For 10 crystals that contain selenium, the elastic constant C11, minimum optical phonon frequency and elastic constant C33 were calculated with SevenNet-0+D3(BJ) in SevenNet and are given in the table.

```
crystal,structure,C11 (GPa),min. optical phonon at Γ (cm⁻¹),C33 (GPa)
Th2SeN2,I4/mmm,176.38,55.4,130.7
ZrSe2,CdI2 type,90.65,120.2,39.5
Al3Ga5Se6S2,P3m1,71.77,10.9,42.9
Al4Se3S,P3m1,69.10,18.4,33.8
Al4TeSe2S,P3m1,67.76,21.9,45.7
GaTlSeS,P3m1,66.86,15.7,50.2
Al4Te2SeS,P3m1,66.58,23.2,41.0
In4Se3S,P3m1,66.03,18.1,53.4
Cd4TeSeS2,P3m1,64.01,22.6,76.0
Al4TeSeS2,R3m,52.03,23.7,42.1
```

Among the crystals listed, the minimum optical phonon frequency is highest for ZrSe2 at 120.2 cm⁻¹ and lowest for Al3Ga5Se6S2 at 10.9 cm⁻¹. No clear relation between the elastic constant C11 and the minimum optical phonon frequency is seen in this table.